Below are the density of states near the Fermi level and change in volume per atom of 6 point defects in crystals that contain zirconium. They were calculated with r2SCAN. The program was GPAW.

| crystal | crystal structure | defect | DOS within 0.4 eV of the Fermi level (states/eV per atom) | change in volume (%) |
|---|---|---|---|---|
| ZrTiCN | P4mm | 25% V | 0.31 | −4.10 |
| ZrCo2 | cubic Laves | 25% Nb | 1.25 | −1.72 |
| Zr3Ta3Al2C4 | P-3m1 | 25% N | 0.32 | −1.35 |
| ZrMoN2 | P-6m2 | 25% Hf | 0.46 | −0.32 |
| Zr2Hf3N5 | Immm | 20% C | 0.28 | 1.70 |
| ZrHf5N6 | P-6m2 | 16.7% B | 0.32 | 3.35 |

ZrHf5N6 with 16.7% B has the largest change in volume per atom in the table, at 3.35 %. ZrTiCN with 25% V has the smallest, at −4.10 %. Sorting these crystals by density of states near the Fermi level gives no clear pattern in the change in volume per atom.